Young's modulus and density of crystals that contain silicon

The Young's modulus and density shown for the following 15 crystals that contain silicon were obtained by calculation, with PET-OMat-S as the method and UPET 0.3.1 as the code.

```
crystal,Young's modulus (GPa),density (g/cm³)
Si3SnC4 (P-43m),351.03,4.4
NbWMo2Si2C2 (P3m1),297.67,8.8
NbSi3C4 (P3m1),264.70,4.1
TiVCo2Si2 (Pmc2_1),248.25,6.0
Ni7IrSi4 (P-3m1),177.24,8.8
VNi2RuSi8 (P4/mmm),168.98,4.8
NiIr3Si4 (R3),166.33,11.8
Ta3VSi4 (Pmmm),156.80,9.6
NiRu3Si8 (Cmmm),127.13,5.5
Ce2Al2SiGe (Imm2),126.55,5.5
CoIr2Si6 (I4/mmm),103.04,7.7
SiGePbC (R3m),95.99,6.5
Si5Sn3 (Pmm2),86.57,4.0
Si2Ge2PbC (Cm),83.13,5.7
Ac3Si (P6_3/mmc),20.98,8.6
```

There is no clear connection between the density and the Young's modulus of these crystals. The mean density is 9.4 g/cm³ among the 3 crystals that contain iridium and 6.1 g/cm³ among those that do not. The density ranges from 4.0 g/cm³ for Si5Sn3 to 11.8 g/cm³ for NiIr3Si4.